Calculated density, formation energy and volume per atom of crystals that contain antimony

Calculations with LDA in SIESTA 5.4.2 give the density, formation energy and volume per atom of the 19 crystals that contain antimony listed here. The mean atomic mass requires no calculation beyond the formula, so it is not a computed result.

\begin{tabular}{lrrrr}
\hline
crystal & density (g/cm³) & formation energy (eV/atom) & volume per atom (Å³) & mean atomic mass (u) \\
\hline
AlSbP2 (R3m) & 3.520 & -0.012 & 24.85 & 53 \\
Al2B2SbN3 (Cm) & 3.752 & -0.805 & 13.24 & 30 \\
AlGa2SbP2 (P3m1) & 4.283 & -0.297 & 22.63 & 58 \\
Al4InSb5 (Cm) & 4.650 & -0.141 & 29.69 & 83 \\
GeSb2S4 (I-4m2) & 4.683 & -0.317 & 22.51 & 63 \\
Al2GaIn3Sb6 (Cm) & 5.315 & -0.106 & 31.21 & 100 \\
AlSb (rock salt) & 5.403 & -0.005 & 22.86 & 74 \\
AlSb (WC type) & 5.608 & 0.276 & 22.02 & 74 \\
In4Sb3P (P-43m) & 5.644 & -0.086 & 31.46 & 107 \\
Nb2SbAsO8 (P1) & 5.715 & -2.363 & 12.36 & 43 \\
ScSbTe2S (R3m) & 5.755 & -0.881 & 26.20 & 91 \\
Ga2In3Sb5 (R3m) & 5.758 & -0.085 & 31.51 & 109 \\
GaBSbN (R3m) & 6.073 & -0.153 & 14.79 & 54 \\
ScSbTe2Se (R3m) & 6.075 & -0.804 & 27.38 & 100 \\
GaSb3Te5S (R3m) & 6.468 & -0.160 & 28.37 & 111 \\
In2BiSb (P-4m2) & 6.539 & -0.021 & 35.58 & 140 \\
Bi7SbTe12 (R3m) & 7.943 & -0.210 & 32.57 & 156 \\
InAg5SnSb (Pmm2) & 9.816 & 0.066 & 18.92 & 112 \\
CdAuSb (half-Heusler) & 10.493 & -0.039 & 22.74 & 144 \\
\hline
\end{tabular}

- Of the crystals in the table, In2BiSb has the largest volume per atom at 35.58 Å³, and Nb2SbAsO8 has the smallest, at 12.36 Å³.
- As a rule, the crystals with the larger volume per atom are also those whose mean atomic mass is higher.
- One counterexample is Al4InSb5, whose volume per atom of 29.69 Å³ is larger than that of InAg5SnSb (18.92 Å³), although its mean atomic mass, 83 u, is lower than the 112 u of InAg5SnSb.
- The 6 crystals that contain indium have a mean volume per atom of 29.73 Å³, compared with 22.50 Å³ for the others.
- With 22.86 Å³ and 22.74 Å³, AlSb (rock salt) and CdAuSb are nearly matched in volume per atom. In mean atomic mass, however, they differ clearly: 74 u for AlSb (rock salt) and 144 u for CdAuSb.